Mean nearest-neighbour distance, formation energy and density across a set of crystals of space group P4/mmm

The following table summarises calculated mean nearest-neighbour distance, formation energy and density for 9 crystals of space group P4/mmm, obtained with PET-OMat-S in UPET 0.3.1. The column for the mean atomic mass requires no calculation, as its values are determined by the chemical formula alone.

| crystal | mean atomic mass (u) | mean nearest-neighbour distance (Å) | formation energy (eV/atom) | density (g/cm³) |
|---|---|---|---|---|
| SrHfSb6 | 124.6 | 3.224 | -0.19 | 7.58 |
| CsSnIBrCl | 98.8 | 3.152 | -1.34 | 3.88 |
| ZrRuSi2 | 62.1 | 2.766 | -0.39 | 6.76 |
| CrFePt2 | 124.5 | 2.660 | -0.20 | 15.52 |
| MnAl2Ag | 54.2 | 2.639 | -0.19 | 6.07 |
| CoWSi2 | 74.7 | 2.549 | -0.12 | 9.73 |
| CoMo | 77.4 | 2.535 | 0.15 | 9.66 |
| CoNiRu2 | 79.9 | 2.526 | 0.30 | 10.70 |
| ScCr2CuS4 | 42.6 | 2.346 | -0.61 | 4.30 |

Among all entries, the highest formation energy is found for CoNiRu2 and the lowest formation energy for CsSnIBrCl, with values of 0.30 eV/atom and -1.34 eV/atom respectively. In these crystals, a higher density generally goes along with a higher formation energy. The trend does not hold for every pair. For CrFePt2 the density is 15.52 g/cm³, higher than the 9.66 g/cm³ of CoMo, but the formation energy of CrFePt2 is -0.20 eV/atom, which is lower than the 0.15 eV/atom found for CoMo. Taking the 3 crystals that contain cobalt as one group, their mean formation energy comes to 0.11 eV/atom, against -0.49 eV/atom for all other crystals in the table.